For 6 crystals of space group Fm-3m, VASP 6.6.1 calculations at the PBE level give the density and volume per atom shown below. Unlike the other columns, mean atomic mass is taken from the formula rather than calculated.

```
crystal   mean atomic mass (u)  density (g/cm³)  volume per atom (Å³)
LaScCl6                  49.57              2.2                  36.9
Ca2SiS6                  33.40              2.7                  20.2
Zr2PdO6                  42.76              6.7                  10.6
SmO3                     49.59              8.1                  10.1
MoSi3                    45.05              5.2                  14.4
Ca2BeCl6                 33.54              2.6                  21.2
```

Of all entries, LaScCl6 has the largest volume per atom (36.9 Å³) and SmO3 the smallest (10.1 Å³). Each crystal's rank in density, counted from the top, equals its rank in volume per atom counted from the bottom.